## Crystals of space group Pm-3 compared by shear modulus and lattice parameter a

Below are 7 crystals of space group Pm-3 with their shear modulus and lattice parameter a, as calculated using UPET 0.3.1 with PET-OMat-S.

| crystal | shear modulus (GPa) | a (Å) |
|---|---|---|
| Ta6GaPb | 36.71 | 5.288 |
| Nb6AlIn | 18.79 | 5.274 |
| Ti6AlNi | 45.13 | 5.025 |
| PtIrMo6 | 77.78 | 4.992 |
| CoRhMo6 | 87.14 | 4.926 |
| Zr6AlSn | 40.27 | 5.588 |
| Mn6FeCu | 87.16 | 4.469 |

At the top of the shear modulus range sits Mn6FeCu with 87.16 GPa. At the bottom is Nb6AlIn with 18.79 GPa. As a general tendency, a higher shear modulus goes with a smaller lattice parameter a in this table. One exception: Zr6AlSn has the higher shear modulus (40.27 GPa against 18.79 GPa for Nb6AlIn), yet its lattice parameter a (5.588 Å) is larger than that of Nb6AlIn (5.274 Å). Of the crystals in the table, 3 contain aluminium. Their mean shear modulus is 34.73 GPa, compared with 72.20 GPa for the remainder.